For 6 silicon-doped crystals, the table reports gap between filled and empty levels, maximum atomic spin moment, distance to the site's neighbours and change in volume per atom. All entries come from rVV10 calculations run in the unnamed plane-wave code.

| crystal | crystal structure | defect | gap between filled and empty levels (eV) | max. spin moment of an atom (μB) | mean distance to neighbours (Å) | change in volume (%) |
|---|---|---|---|---|---|---|
| HfS3 | P2_1/m | Si-doped, cell of 32 atoms | 0.053 | 0.58 | 2.815 | 0.48 |
| PdN2O6 | P2_1/c | Si-doped, cell of 36 atoms | 0.223 | 0.41 | 1.584 | 2.77 |
| Sb2S3 | Pnma | Si-doped, cell of 40 atoms | 0.448 | 0.23 | 2.191 | -0.42 |
| Bi2Te2S | R-3m | Si-doped, cell of 35 atoms | 0.000 | 0.18 | 2.986 | -1.44 |
| TiPBr | P3m1 | Si-doped, cell of 27 atoms | 0.000 | 0.15 | 2.553 | -0.54 |
| BN | P-6m2 | Si-doped, cell of 48 atoms | 0.704 | 0.12 | 1.920 | 10.51 |

Crystals with a larger gap between filled and empty levels mostly have a larger change in volume per atom as well, though not without exceptions. Si-doped Sb2S3 and Si-doped HfS3 run against this tendency: Si-doped Sb2S3 has the larger gap between filled and empty levels of the two (0.448 eV against 0.053 eV), yet its change in volume per atom is smaller (-0.42 % against 0.48 %).